I ran MACE-MPA-0+D3(BJ) calculations in MACE for 11 crystals that contain silicon, and the table collects the resulting elastic constant C11 and shear modulus.

| crystal | structure | C11 (GPa) | shear modulus (GPa) |
|---|---|---|---|
| Hf3SiO8 | P-43m | 411.46 | 94.5 |
| Si4SnC5 | R3m | 389.19 | 127.7 |
| ZrHfTiSiO8 | I-4m2 | 363.93 | 71.8 |
| La2Si2O7 | Fd-3m | 335.97 | 104.1 |
| Zn2SiSnO6 | R3 | 314.72 | 37.6 |
| Ti2Pt2SiGe | R3m | 266.64 | 58.9 |
| Zn4SiSnO8 | F-43m | 206.06 | 46.8 |
| Sr3Si6N2O12 | P-3 | 163.71 | 40.1 |
| Mg2Si | antifluorite | 106.58 | 35.7 |
| CuSiSbS | R3m | 101.99 | 25.0 |
| SiGeO4 | I-4 | 66.70 | 23.2 |

If you compare elastic constants C11 and shear moduli, the crystals with the higher elastic constants C11 mostly also have the higher shear moduli. Zn2SiSnO6 and Zn4SiSnO8 are a case where the trend breaks. Although Zn2SiSnO6 has the higher elastic constant C11, at 314.72 GPa versus 206.06 GPa, its shear modulus is lower, at 37.6 GPa versus 46.8 GPa. The highest shear modulus in the table belongs to Si4SnC5 (127.7 GPa), and the lowest to SiGeO4 (23.2 GPa).